## Results for crystals of space group Pmc2_1 that contain silicon: formation energy and density

The formation energy and density of 9 crystals of space group Pmc2_1 that contain silicon were computed at the PBE level with VASP. The table below collects the results.

| crystal | formation energy (eV/atom) | density (g/cm³) |
|---|---|---|
| Ni3PdSi4 | -0.4903 | 6.33 |
| CoPdSi2 | -0.5489 | 6.92 |
| PdRuSi2 | -0.6056 | 7.69 |
| Ni3PtSi4 | -0.5394 | 7.70 |
| Ni3IrSi4 | -0.5520 | 7.74 |
| HfCo2MoSi2 | -0.7034 | 9.21 |
| NiPtSi2 | -0.5863 | 9.35 |
| HfPtSi2 | -0.5573 | 10.75 |
| HfCo2WSi2 | -0.6498 | 11.05 |

The highest formation energy was found for Ni3PdSi4, at -0.4903 eV/atom. The lowest formation energy belonged to HfCo2MoSi2, at -0.7034 eV/atom. As a tendency, the formation energy was lower for crystals with a higher density. Ni3IrSi4 and PdRuSi2 did not follow this tendency. Ni3IrSi4 had the higher density of the two (7.74 g/cm³ against 7.69 g/cm³), but its formation energy of -0.5520 eV/atom was higher than the -0.6056 eV/atom of PdRuSi2. The mean formation energy was -0.6368 eV/atom for the 3 crystals that contain hafnium, and -0.5538 eV/atom for the rest.